# Table of elastic constant C12, effective hole mass and elastic constant C13 for crystals that contain selenium

This page collects the elastic constant C12, effective hole mass and elastic constant C13 of 7 crystals that contain selenium, as calculated with rVV10 in the unnamed code.

| crystal | structure | C12 (GPa) | hole mass (mₑ) | C13 (GPa) |
|---|---|---|---|---|
| Cr2SiGeSe6 | R3 | 30.79 | 2.151 | 15.7 |
| MgSc2Se4 | R-3m | 29.05 | 1.362 | 25.5 |
| Sc3GeSbSe7 | P3m1 | 27.46 | 1.284 | 19.2 |
| Sc2Ge2Se5 | P-3m1 | 27.24 | 0.629 | 22.0 |
| ScSbTe2Se | R3m | 24.80 | 0.238 | 19.9 |
| GaInSeS | P-6m2 | 23.99 | 0.119 | 12.9 |
| Al2TeSe | R3m | 21.12 | 0.311 | 11.3 |

Broadly speaking, crystals whose elastic constant C12 is higher mostly have a larger effective hole mass too. This does not hold for ScSbTe2Se and Al2TeSe. The elastic constant C12 of ScSbTe2Se is higher (24.80 GPa against 21.12 GPa), but its effective hole mass of 0.238 mₑ is smaller than the 0.311 mₑ of Al2TeSe.